For 13 crystals of space group Pm, I give the densities of states near the Fermi level below. These are calculated values, obtained with WC as implemented in SIESTA. The crystal structures were relaxed beforehand with PBEsol. I took the mean atomic mass from the formula, not from the calculations.

```
crystal     DOS within 0.2 eV of the Fermi level (states/eV per atom)  mean atomic mass (u)
Ti3Al2Ni3                                                        0.88                  46.7
ZrTiW2Si4                                                        0.64                  77.4
ZrPt3Si4                                                         0.51                  98.6
HfCoNi2Si4                                                       0.46                  58.4
CoPd4PtSi3                                                       0.46                  84.9
Zn3Pt3Ge2                                                        0.32                 115.8
Ni3PtSi3Ge                                                       0.30                  66.0
HfTi3Si4                                                         0.29                  54.3
NiPtGe                                                           0.28                 108.8
Ni3PdSi4                                                         0.26                  49.4
La2ScTiO6                                                        0.24                  46.7
PdPt3Si4                                                         0.23                 100.5
Pt4Si3Ge                                                         0.23                 117.2
```

The density of states near the Fermi level does not follow the mean atomic mass in any clear way here. Averaged over the 4 crystals that contain titanium, the density of states near the Fermi level is 0.51 states/eV per atom, against 0.34 states/eV per atom for the rest.